**Calculated ionisation energy, band gap and electron affinity for films with (001) faces**

The ionisation energy, band gap and electron affinity below were calculated for 11 films with (001) faces with HSE06, using VASP 6.6.1. The geometries used here were relaxed with LDA beforehand.

\begin{tabular}{lrrrrr}
\hline
crystal & crystal structure & film & ionisation energy (eV) & band gap (eV) & electron affinity (eV) \\
\hline
Sc2AlN3(001) & Cmcm & 8.7 Å & 4.13 & 1.804 & 2.3 \\
RbF(001) & – & 11 Å, Rb at the surface & 7.17 & 6.359 & 0.8 \\
RbAgF2(001) & – & 11 Å, Ag at the surface & 7.70 & 3.727 & 4.0 \\
PbS(001) & rock salt & 11.7 Å & 4.59 & 1.646 & 2.9 \\
Ba2SnO4(001) & – & 13 Å, Ba at the surface & 4.76 & 3.692 & 1.1 \\
RbKF2(001) & – & 11 Å, K at the surface & 7.63 & 6.792 & 0.8 \\
AgTcO4(001) & I4\_1/a & 11.1 Å & 7.79 & 2.159 & 5.6 \\
TiO2(001) & P4\_2/mnm & 4.4 Å & 6.25 & 3.009 & 3.2 \\
BaSrSnO4(001) & – & 13 Å, Sr at the surface & 5.61 & 4.225 & 1.4 \\
MgO(001) & – & 8 Å, O at the surface & 6.30 & 4.960 & 1.3 \\
BaSnPbO4(001) & – & 13 Å, Pb at the surface & 5.92 & 3.539 & 2.4 \\
\hline
\end{tabular}

Crystals with a larger electron affinity mostly have a smaller band gap. One exception is RbAgF2(001) compared with Sc2AlN3(001): a larger electron affinity (4.0 eV against 2.3 eV), but a larger band gap (3.727 eV against 1.804 eV).